Quantum ESPRESSO calculations at the WC level supplied the band gap and mean nearest-neighbour distance of the 11 crystals that contain iodine collected here. The mean atomic mass is not a calculated result. It follows directly from the chemical formula.

```
crystal    structure  mean atomic mass (u)  band gap (eV)  mean nearest-neighbour distance (Å)
CsPbI3          Pnma                 144.2          2.360                                 3.29
TlAgI2        I4/mcm                 141.5          1.185                                 3.01
InTlAg2I4       I422                 130.3          0.708                                 3.01
CsBaI3          Pnma                 130.2          3.623                                 3.49
CsI        rock salt                 129.9          3.966                                 3.83
InAgI2        I4/mcm                 119.1          0.362                                 3.00
La2I3Br3         P-6                 112.3          2.658                                 3.17
In4I2BrCl         Cm                 103.6          0.869                                 3.07
BaSrIN           R3m                  91.5          1.484                                 2.87
NaAgIBr          R3m                  84.4          1.804                                 2.93
KI         rock salt                  83.0          3.867                                 3.52
```

No other crystal in the table reaches the band gap of CsI, 3.966 eV, and none falls below that of InAgI2, 0.362 eV. Crystals with a larger mean nearest-neighbour distance tend to have a larger band gap as well. The rule does not hold for every pair. InTlAg2I4 has a larger mean nearest-neighbour distance than BaSrIN (3.01 Å against 2.87 Å), yet a smaller band gap (0.708 eV against 1.484 eV). Those that contain indium, 3 in all, reach a mean band gap of 0.646 eV, while the remaining crystals average 2.618 eV.